Crystals that contain cobalt and their formation energy, density, mean nearest-neighbour distance and maximum atomic spin moment

The following table collects calculated values of the formation energy, density, mean nearest-neighbour distance and maximum atomic spin moment for 10 crystals that contain cobalt. Each value was obtained with PBE, as implemented in VASP.

| crystal | structure | formation energy (eV/atom) | density (g/cm³) | mean nearest-neighbour distance (Å) | max. spin moment of an atom (μB) |
|---|---|---|---|---|---|
| CoIrW6 | Pm-3 | 0.0712 | 18.26 | 2.548 | 0.7 |
| FeCoPt2 | Pmmm | −0.1640 | 15.22 | 2.676 | 3.0 |
| Fe3Co2Pt | Imma | −0.0604 | 10.74 | 2.471 | 2.8 |
| Fe3Co2Pd5 | C2/m | −0.0109 | 9.95 | 2.661 | 3.0 |
| FeCo3Ni3Ru | Pmm2 | 0.0481 | 9.27 | 2.505 | 2.8 |
| ZrCo6Mo | Pmm2 | −0.0767 | 9.11 | 2.480 | 0.7 |
| AlCoNiRu | F-43m | −0.1699 | 8.28 | 2.520 | 1.1 |
| Fe13Co3 | P4/mmm | −0.0333 | 8.15 | 2.460 | 2.5 |
| MnCoSn2O6 | R3 | −1.3436 | 6.22 | 2.068 | 4.4 |
| Y2MnCoO6 | P-6m2 | −2.4314 | 5.16 | 1.981 | 3.6 |

The formation energy ranges from −2.4314 eV/atom for Y2MnCoO6 to 0.0712 eV/atom for CoIrW6. Where the density is higher, the formation energy is mostly higher too. FeCoPt2 and FeCo3Ni3Ru run against this tendency. FeCoPt2 has the higher density (15.22 g/cm³ against 9.27 g/cm³), yet its formation energy is lower (−0.1640 eV/atom against 0.0481 eV/atom). A mean formation energy of −0.0441 eV/atom is found for the 5 crystals that contain iron. The rest of the table gives a mean of −0.7901 eV/atom. Whether each of these crystals can actually be made is not shown by such calculations. Some are known only on paper.